## Crystals that contain cobalt compared by maximum lasting d-shell moment, quasiparticle mass enhancement and maximum instantaneous d-shell moment

This table covers 12 crystals that contain cobalt. Its columns give the maximum lasting d-shell moment, quasiparticle mass enhancement and maximum instantaneous d-shell moment, computed with PBEsol+DMFT using w2dynamics 1.1.5 on the bands of Quantum ESPRESSO 7.5. The atoms were not relaxed in these runs. That step had been done before, with r2SCAN. The DMFT results are for the paramagnetic state at 600 K. The mean atomic mass is the exception among the columns. It follows from the formula alone.

```
crystal    structure  max. lasting moment of a d shell (μB)  mean atomic mass (u)  mass enhancement  max. instantaneous moment of a d shell (μB)
LuGa5Co       P4/mmm                                   0.07                 83.22              1.10                                         1.35
AlCo2Si2       P-3m1                                   0.05                 40.20              1.18                                         1.28
CoCuSn4       P4/mmm                                   0.18                 99.55              1.22                                         1.35
Co3PtSi4          R3                                   0.10                 60.53              1.22                                         1.32
TiCoSi         P-62m                                   0.18                 44.96              1.29                                         1.61
V6CoRh          Pm-3                                   0.18                 58.44              1.31                                         1.88
Ga4CoIr3       Im-3m                                   0.41                114.31              1.37                                         1.43
Ga2Co3Sn2       Immm                                   0.29                 79.09              1.53                                         1.37
Ga4Co3Ir       Im-3m                                   0.26                 80.99              1.58                                         1.39
V3GaCo4       I4/mmm                                   0.68                 57.29              2.04                                         1.94
Co3InN         Pm-3m                                   0.57                 61.13              2.16                                         1.50
FeCo8Ni3       P-31m                                   1.75                 58.62              2.29                                         2.36
```

Now compare the maximum lasting d-shell moment with the maximum instantaneous d-shell moment. Crystals whose maximum lasting d-shell moment is larger mostly have a larger maximum instantaneous d-shell moment too. This is a tendency, not a strict rule. Not every pair follows this. For Ga4CoIr3, the maximum lasting d-shell moment is 0.41 μB, above the 0.18 μB of V6CoRh. But the maximum instantaneous d-shell moment of Ga4CoIr3 is 1.43 μB, which is smaller than the 1.88 μB of V6CoRh. In the table, FeCo8Ni3 has the largest maximum instantaneous d-shell moment. That value is 2.36 μB. At the other end sits AlCo2Si2, with 1.28 μB.